Using SIESTA, LDA calculations were carried out for 10 films that contain oxygen. The table holds their calculated minimum direct gap, electron affinity and ionisation energy. Before these calculations, the structures were relaxed with r2SCAN.

| crystal | crystal structure | film | minimum direct gap (eV) | electron affinity (eV) | ionisation energy (eV) |
|---|---|---|---|---|---|
| Ga2O3(100) | C2/m | 6.0 Å | 2.118 | 5.23 | 7.33 |
| KNa2AsO4(100) | I-42m | 5.7 Å | 3.326 | 2.57 | 5.90 |
| ZrO2(101) | P4_2/nmc | 5.9 Å | 3.792 | 3.32 | 6.75 |
| Au2O3(010) | Fdd2 | 6.4 Å | 0.167 | 6.75 | 6.90 |
| ZrTiO4(110) | C2/m | 3.7 Å | 3.733 | 3.83 | 7.54 |
| GeO2(101) | rutile | 7.3 Å | 1.795 | 5.60 | 7.39 |
| ZnCdO2(010) | Cm | 6.8 Å | 0.991 | 5.18 | 6.16 |
| Ge2SnO6(001) | C2/c | 10.6 Å | 1.160 | 6.25 | 7.32 |
| TaRhO4(110) | I4_1md | 9.5 Å | 0.423 | 6.38 | 6.67 |
| TiO2(001) | rutile | 5.9 Å | 2.642 | 4.24 | 6.86 |

In this set, the ionisation energy did not follow the electron affinity in any clear way. ZrTiO4(110) had the highest ionisation energy, at 7.54 eV, and KNa2AsO4(100) the lowest, at 5.90 eV.